Listed below are 8 crystals that contain sulfur with their shear modulus, longitudinal speed of sound, band gap and Poisson's ratio. All values were computed with r2SCAN using GPAW 26.7.0.

```
crystal       structure  shear modulus (GPa)  longitudinal speed of sound (km/s)  band gap (eV)  Poisson's ratio
Li2S               Pnma                24.31                               6.521           4.51             0.26
Zn3Al3As2PS3         Cm                41.72                               6.016           2.08             0.27
Cd2SeS              R3m                16.26                               3.884           1.12             0.37
SnS           rock salt                33.65                               4.502           0.00             0.26
CdHgS2           P4/mmm                27.20                               3.926           0.00             0.35
YS            rock salt                49.96                               5.920           0.00             0.29
ScS           rock salt                58.96                               7.147           0.00             0.26
LaS           rock salt                42.07                               5.039           0.00             0.29
```

At the two ends of the range in longitudinal speed of sound stand ScS, with 7.147 km/s, and Cd2SeS, with 3.884 km/s. Where the longitudinal speed of sound is higher, the Poisson's ratio is mostly lower. An exception is Zn3Al3As2PS3. With a higher longitudinal speed of sound than SnS (6.016 km/s and 4.502 km/s), it has the higher Poisson's ratio (0.27 and 0.26). In the series ScS 7.147 km/s, YS 5.920 km/s, LaS 5.039 km/s, only one element changes, moving down its group, and the longitudinal speed of sound decreases each time.